Given below: elastic constant C12 and maximum zone-centre phonon frequency without LO shift of 13 crystals of four elements. All values were calculated with PET-OMat-S, using UPET.

```
crystal             C12 (GPa)  max. phonon at Γ, no LO shift (cm⁻¹)
AlBSbN (R3m)            55.78                                804.44
TaW2CN2 (P3m1)         208.09                                700.74
TiWCS (P-6m2)          106.16                                666.20
Zr2Ta3CrN6 (P3m1)      129.90                                611.94
Al4In3As4P3 (R3m)       40.18                                429.68
BaLaNi2S6 (Fm-3m)       60.20                                362.10
LiMgAuPd (F-43m)        84.89                                342.85
AlCoCuIr (F-43m)       172.57                                317.76
MnAl2FeSn2 (P-4m2)      55.67                                303.26
MgCdHgTe3 (P3m1)        26.16                                243.93
NaLiIn2Te2 (P-3m1)      42.31                                202.66
Ca2SnPI3 (P4/mmm)        9.15                                186.39
Cd2Hg2Te3Se (P3m1)      29.11                                155.29
```

In most cases, the crystal with the higher elastic constant C12 also has the higher maximum zone-centre phonon frequency without LO shift. An exception: the elastic constant C12 of AlCoCuIr is higher than that of AlBSbN (172.57 GPa against 55.78 GPa), but its maximum zone-centre phonon frequency without LO shift is lower (317.76 cm⁻¹ against 804.44 cm⁻¹). TaW2CN2 has the highest elastic constant C12 in the table, 208.09 GPa, and Ca2SnPI3 the lowest, 9.15 GPa. The elastic constant C12 of AlBSbN, 55.78 GPa, is close to that of MnAl2FeSn2, 55.67 GPa. Their maximum zone-centre phonon frequencies without LO shift, 804.44 cm⁻¹ and 303.26 cm⁻¹, are not.